Mean nearest-neighbour distance, surface energy and ionisation energy of films that contain tin: Calculated Values

The mean nearest-neighbour distance, surface energy and ionisation energy of 12 films that contain tin were computed in Quantum ESPRESSO at the PBE level and are listed here.

| crystal | crystal structure | film | mean nearest-neighbour distance (Å) | surface energy (J/m²) | ionisation energy (eV) |
|---|---|---|---|---|---|
| SnPb2S3(010) | P2_1/m | 4.2 Å | 2.680 | 0.146 | 4.78 |
| Sn4PbTe5(110) | I4/mmm | 6.4 Å | 2.970 | 0.085 | 4.05 |
| Sn5Se3S2(11-20) | R-3m | 4.2 Å | 2.716 | 0.115 | 4.85 |
| GeSnO4(100) | Pmn2_1 | 4.6 Å | 1.823 | 1.559 | 6.81 |
| SnSiO4(110) | C222_1 | 10.5 Å | 1.702 | 0.501 | 8.29 |
| TiSnO4(100) | Cmmm | 10.0 Å | 1.954 | 1.027 | 7.48 |
| SnS(110) | Pnma | 9.5 Å | 2.556 | 0.355 | 5.16 |
| SnO2(100) | Pbcn | 4.8 Å | 2.004 | 1.375 | 7.86 |
| BaSn2PbO6(100) | I-42m | 8.8 Å | 2.154 | 0.934 | 5.73 |
| BaAg2SnS4(001) | I222 | 12.5 Å | 2.543 | 0.218 | 4.98 |
| SnGeSiC(11-20) | R3m | 7.5 Å | 2.061 | 1.043 | 4.48 |
| PbSnS2(110) | Pmc2_1 | 11.9 Å | 2.679 | 0.153 | 4.41 |

In most pairs, the crystal with the larger mean nearest-neighbour distance has the lower surface energy. Compare SnO2(100) with SnSiO4(110): the mean nearest-neighbour distance is 2.004 Å against 1.702 Å, while the surface energy is 1.375 J/m² against 0.501 J/m², so SnO2(100) has the higher surface energy despite the larger mean nearest-neighbour distance.

GeSnO4(100) has the highest surface energy, 1.559 J/m², while Sn4PbTe5(110) has the lowest, 0.085 J/m². For the rest of the table the mean surface energy is 0.302 J/m², compared with 1.079 J/m² for the 5 crystals that contain oxygen.